For 6 crystals of space group Pbcm that contain oxygen, we calculated the volume per atom, band gap and lattice parameter b with r2SCAN in the unnamed plane-wave code, and the results are collected in the table below.

| crystal | volume per atom (Å³) | band gap (eV) | b (Å) |
|---|---|---|---|
| ZnSiO3 | 13.93 | 4.039 | 10.87 |
| Lu3Si5N9O | 11.56 | 3.243 | 16.05 |
| VTlO3 | 16.66 | 3.114 | 11.10 |
| Y3Si5N9O | 11.90 | 2.980 | 16.15 |
| Al3Si5N9O | 10.24 | 1.876 | 15.85 |
| TlBiO3 | 17.84 | 0.484 | 10.55 |

There is a clear tendency for the volume per atom to be smaller in crystals whose lattice parameter b is larger. For Y3Si5N9O and Al3Si5N9O, the trend does not hold: the lattice parameter b is 16.15 Å for Y3Si5N9O and 15.85 Å for Al3Si5N9O, whereas the volume per atom is 11.90 Å³ and 10.24 Å³, respectively, so the volume per atom of Y3Si5N9O is larger. The 3 crystals that contain nitrogen have a mean lattice parameter b of 16.02 Å, compared with 10.84 Å for the rest.